### Calculated minimum direct gap and effective electron mass of crystals that contain phosphorus

Using GPAW 26.7.0 with r2SCAN, we calculated the minimum direct gap and effective electron mass of 6 crystals that contain phosphorus. Here are the numbers. For the structures, we relied on a prior relaxation with LDA. The mean atomic mass needs no calculation of this kind, since the formula fixes it.

```
crystal	structure	minimum direct gap (eV)	mean atomic mass (u)	electron mass (mₑ)
Al2In2As3P	Pm	1.40	67.4	0.21
Al3In3As5P	P3m1	1.16	69.2	0.10
Ga4Sb2PN	I-4	0.78	70.9	0.10
In2AsP	Pmn2_1	0.70	83.9	0.05
Ga5InAs3P3	P3m1	0.68	65.1	0.18
B3AsPN	P3m1	0.44	25.4	0.30
```

The effective electron mass is largest for B3AsPN (0.30 mₑ) and smallest for In2AsP (0.05 mₑ). The mean atomic mass and the effective electron mass mostly move in opposite directions here. A crystal with a higher mean atomic mass usually has a smaller effective electron mass. One exception is Al2In2As3P compared with Ga5InAs3P3: Al2In2As3P has the higher mean atomic mass of the two (67.4 u against 65.1 u), yet its effective electron mass is larger (0.21 mₑ against 0.18 mₑ).